Table of lattice parameter a and minimum optical phonon frequency for crystals of space group R-3 that contain hydrogen

SevenNet calculations with SevenNet-l3i5 gave the lattice parameter a and minimum optical phonon frequency of the 7 crystals of space group R-3 that contain hydrogen tabulated below.

```
crystal   a (Å)  min. optical phonon at Γ (cm⁻¹)
MoSiH2O6   4.48                            -1623
MoGeH2O6   4.59                            -1538
TaNbH2O6   4.67                            -1477
ZrMoH2O6   4.71                            -1532
MoSnH2O6   4.71                            -1514
NbBiH2O6   4.80                            -1503
ZnGeH6     4.86                              107
```

As a rule, the lattice parameter a is larger where the minimum optical phonon frequency is higher. The tendency fails for TaNbH2O6 compared with ZrMoH2O6: minimum optical phonon frequency -1477 cm⁻¹ against -1532 cm⁻¹, yet lattice parameter a 4.67 Å against 4.71 Å, so its lattice parameter a is smaller despite its higher minimum optical phonon frequency. Crystals that contain molybdenum (4 in the table) average 4.62 Å in lattice parameter a, the remaining ones 4.78 Å.

The table gives imaginary phonon frequencies as negative numbers. Any such value means the structure is not stable in this form.